**Calculated density and net spin moment per atom for crystals of space group Cmmm that contain sulfur**

Using VASP with PBE, we calculated the density and net spin moment per atom for 15 crystals of space group Cmmm that contain sulfur. The table shows what came out.

| crystal | density (g/cm³) | net moment per atom (μB) |
|---|---|---|
| V2S5 | 2.832 | 0.121 |
| Cr2SO9 | 3.267 | 0.028 |
| TiCrS4 | 3.390 | 0.344 |
| VCrS4 | 3.613 | 0.486 |
| MnCrS4 | 3.731 | 0.829 |
| CrSnS4 | 3.971 | 0.352 |
| FeSbS4 | 4.134 | 0.000 |
| VCrS2O2 | 4.175 | 0.494 |
| NbFeS4 | 4.237 | 0.000 |
| HfV2MoS8 | 4.538 | 0.177 |
| NbCrS2O2 | 4.612 | 0.463 |
| TaNb2VS8 | 4.678 | 0.149 |
| HfV3S4O4 | 5.089 | 0.246 |
| TaFeS4 | 5.553 | 0.000 |
| TaCrS2O2 | 6.257 | 0.467 |

Sorting by net spin moment per atom leaves the density without a clear pattern. The volumes from PBE usually come out slightly larger than measured ones, so the corresponding densities are slightly too low.